Listed here are 14 point defects in crystals that contain caesium with their maximum atomic spin moment and gap between filled and empty levels, each obtained from a PBE calculation in CP2K. These results rest on structures relaxed earlier with PBEsol.

```
crystal,crystal structure,defect,max. spin moment of an atom (μB),gap between filled and empty levels (eV)
Cs2HfCl6,Fm-3m,"Hf vacancy, cell of 35 atoms",0.8,0.95
CsAs4F13,I-4,"S-doped, cell of 36 atoms",0.5,0.85
CsNiCl3,P6_3/mmc,25% Cu,1.5,0.83
CsMnSb,P4/nmm,"Bi-doped, cell of 24 atoms",4.5,0.65
Cs2S3,Cmc2_1,8.33% As,0.7,0.52
Cs2BrCl,P4/mmm,"Cl interstitial, +1.2% biaxial strain in the (001) plane, cell of 33 atoms",0.4,0.50
CsCuO,Cmcm,12.5% F,0.3,0.36
CsRbSiAs2,Ima2,"Sn-doped, cell of 30 atoms",0.7,0.23
Cs2IBr,P4/mmm,"Te-doped, cell of 32 atoms",1.0,0.22
Cs6ZnSnS6,Cm,"P-doped, cell of 28 atoms",0.8,0.14
CsYO2,P6_3/mmc,"O vacancy, cell of 31 atoms",0.0,0.00
CsLaS2,R-3m,"Cd-doped, cell of 28 atoms",0.2,0.00
CsRbNiF6,F-43m,"Ba-doped, cell of 36 atoms",0.2,0.00
CsAlO2,I4_1/amd,"Hg-doped, −1% biaxial strain in the (001) plane, cell of 32 atoms",0.2,0.00
```

As a rule, a larger maximum atomic spin moment goes along with a larger gap between filled and empty levels in this table. Against this trend, Te-doped Cs2IBr has a larger maximum atomic spin moment than S-doped CsAs4F13 (1.0 μB and 0.5 μB), but its gap between filled and empty levels of 0.22 eV is smaller than the 0.85 eV of S-doped CsAs4F13. The 3 crystals that contain chlorine have a mean gap between filled and empty levels of 0.76 eV, and the others one of 0.27 eV.